Scope: 18 point defects in crystals that contain nitrogen. Quantities: substitution energy and change in volume per atom. All were calculated with r2SCAN in VASP 6.6.1.

| crystal | crystal structure | defect | substitution energy (eV) | change in volume (%) |
|---|---|---|---|---|
| Ga2PN | P3m1 | O-doped, cell of 32 atoms | −1.6 | 1.2 |
| MgSnN2 | R3m | S-doped, cell of 28 atoms | −0.8 | 4.2 |
| Ta2NbN3 | Amm2 | C-doped, cell of 30 atoms | 1.8 | 0.4 |
| Al4PN3 | Pm | C-doped, cell of 32 atoms | 3.1 | 0.4 |
| HfTi2N3 | P-3m1 | Na-doped, cell of 24 atoms | 1.8 | −0.6 |
| GaInN2 | R3m | Se-doped, cell of 28 atoms | 2.1 | 5.7 |
| Ti2CN | I4_1/amd | O-doped, cell of 32 atoms | −1.9 | 0.2 |
| YSc5N6 | P2/m | S-doped, cell of 24 atoms | 0.9 | 3.9 |
| TaNb2N3 | Amm2 | Hf-doped, cell of 30 atoms | −0.4 | 0.5 |
| Si3Ge3N8 | Imm2 | Bi-doped, cell of 28 atoms | 5.1 | 5.7 |
| Ga5In3N8 | P3m1 | Al-doped, cell of 48 atoms | −1.9 | −0.4 |
| TaN | NiAs type | C-doped, cell of 36 atoms | 1.1 | 0.2 |
| Zr2CN | R-3m | Cl-doped, cell of 32 atoms | 1.3 | 2.3 |
| Al3AsPN | P3m1 | Te-doped, cell of 24 atoms | 1.8 | 3.7 |
| YIn3N4 | Pm-3m | Se-doped, cell of 32 atoms | 1.7 | 5.7 |
| ZnSnN2 | R3m | S-doped, cell of 28 atoms | 0.8 | 5.0 |
| MoN | P6_3mc | Re-doped, cell of 32 atoms | 1.5 | −0.1 |
| NbCrN | P4/nmm | W-doped, cell of 24 atoms | 2.0 | −0.6 |

For crystals that contain niobium (3 of them), the average change in volume per atom is 0.1 %. For the others it is 2.5 %. Knowing the change in volume per atom of a crystal in this table does not help predict its substitution energy.